Listed below are 8 point defects in crystals that contain oxygen together with their maximum atomic spin moment, maximum gap near the Fermi level, distance to the site's neighbours and change in volume per atom. All values were obtained from PBE calculations performed in VASP 6.6.1.

| crystal | crystal structure | defect | max. spin moment of an atom (μB) | max. gap near the Fermi level (eV) | mean distance to neighbours (Å) | change in volume (%) |
|---|---|---|---|---|---|---|
| CaMn2O4 | Fddd | Co-doped, cell of 28 atoms | 3.49 | 0.233 | 1.903 | -0.25 |
| Zr3HfO8 | Immm | V-doped, cell of 24 atoms | 0.99 | 1.157 | 2.008 | -2.79 |
| MnCO3 | R-3c | Ni-doped, cell of 40 atoms | 4.50 | 1.240 | 2.129 | -1.60 |
| TeO2 | P4_32_12 | N-doped, cell of 24 atoms | 0.35 | 2.009 | 1.993 | 0.19 |
| HfO2 | P4_2/nmc | 12.5% N, +1% biaxial strain in the (001) plane | 0.50 | 2.881 | 2.143 | 3.14 |
| LaYNb2O8 | C2 | H-doped, cell of 24 atoms | 0.63 | 3.071 | 1.922 | -1.13 |
| AlGaO3 | R32 | Ce-doped, cell of 40 atoms | 0.87 | 3.152 | 2.331 | 4.81 |
| LuY2ScO6 | R3 | Ca-doped, cell of 40 atoms | 0.06 | 4.588 | 2.392 | 0.24 |

Values of the maximum gap near the Fermi level lie between 0.233 eV, for Co-doped CaMn2O4, and 4.588 eV, for Ca-doped LuY2ScO6. In general, a larger distance to the site's neighbours is accompanied by a larger maximum gap near the Fermi level, with some exceptions. One case that departs from this is Ni-doped MnCO3, whose distance to the site's neighbours of 2.129 Å exceeds the 1.922 Å of H-doped LaYNb2O8, while its maximum gap near the Fermi level of 1.240 eV is smaller than the 3.071 eV of H-doped LaYNb2O8.